# Band gaps of crystals of space group C222_1: calculated values

The band gaps of 12 crystals of space group C222_1 have been calculated with PBE, using GPAW 26.7.0. The results are collected in the following table. Prior to these calculations, all structures were relaxed with PBEsol. Unlike the other columns, the mean atomic mass follows directly from the formula.

| crystal | band gap (eV) | mean atomic mass (u) |
|---|---|---|
| CsCuI3 | 0.147 | 115.4 |
| MgZnHgTe3 | 0.904 | 112.2 |
| Ga2InSb3 | 0.000 | 103.3 |
| CsLaSi4 | 0.000 | 64.0 |
| Ga2InN3 | 0.866 | 49.4 |
| Na2ZnSnO4 | 1.803 | 36.8 |
| Al2GaP3 | 1.608 | 36.1 |
| GeO2 | 3.552 | 34.9 |
| Fe3CoB4 | 0.000 | 33.7 |
| Na2ZnGeO4 | 2.722 | 31.0 |
| GaPO4 | 4.642 | 27.4 |
| Na2ZnSiO4 | 3.287 | 25.4 |

A steady fall of the band gap is found down the group in the series Na2ZnSiO4 3.287 eV, Na2ZnGeO4 2.722 eV, Na2ZnSnO4 1.803 eV. Where the band gap is larger, the mean atomic mass is mostly lower.

Against the trend, a larger band gap is found for MgZnHgTe3 than for Fe3CoB4 (0.904 eV and 0.000 eV), whereas the mean atomic mass of MgZnHgTe3 is higher: 112.2 u, compared with 33.7 u. A deviation of the same kind is observed for CsCuI3 relative to Ga2InSb3. The band gap of CsCuI3 is larger, at 0.147 eV against 0.000 eV, but a higher mean atomic mass is obtained for it (115.4 u against 103.3 u).